## Calculated formation energy and minimum direct gap for crystals of three elements

This table lists the formation energy and minimum direct gap of 14 crystals of three elements, calculated with LDA in Quantum ESPRESSO. Mean atomic masses are derived from the formulas and do not depend on the calculations.

```
crystal,structure,mean atomic mass (u),formation energy (eV/atom),minimum direct gap (eV)
LiGe3P3,Pmc2_1,45.39,-0.187,1.0
KGe3P3,Pmc2_1,49.99,-0.201,1.4
NaAg3S2,Fd-3m,68.45,-0.374,1.0
Al3SbP2,P3m1,44.11,-0.382,0.8
MoTeSe,P-3m1,100.84,-0.457,1.3
Ga3PN2,Imm2,44.69,-0.523,0.3
Al4GaP5,Imm2,33.25,-0.563,1.5
AgBiO2,R-3m,87.21,-0.878,2.0
Zr3TiSe8,Pmm2,79.44,-1.030,0.2
GaAlN2,R3m,31.18,-1.240,2.9
CsPbCl3,Pnma,89.29,-1.693,3.2
HfGeO4,Pc,52.52,-2.973,3.9
Mg2TiO4,spinel,22.92,-3.251,4.6
SrTiO3,I4/mcm,36.70,-3.582,2.0
```

A larger minimum direct gap goes, for most of the crystals, with a lower formation energy. KGe3P3 and Zr3TiSe8 run against the tendency: with a minimum direct gap of 1.4 eV against 0.2 eV, KGe3P3 has the larger minimum direct gap, whereas its formation energy, -0.201 eV/atom against -1.030 eV/atom, is higher. Values of the minimum direct gap lie between 0.2 eV, for Zr3TiSe8, and 4.6 eV, for Mg2TiO4.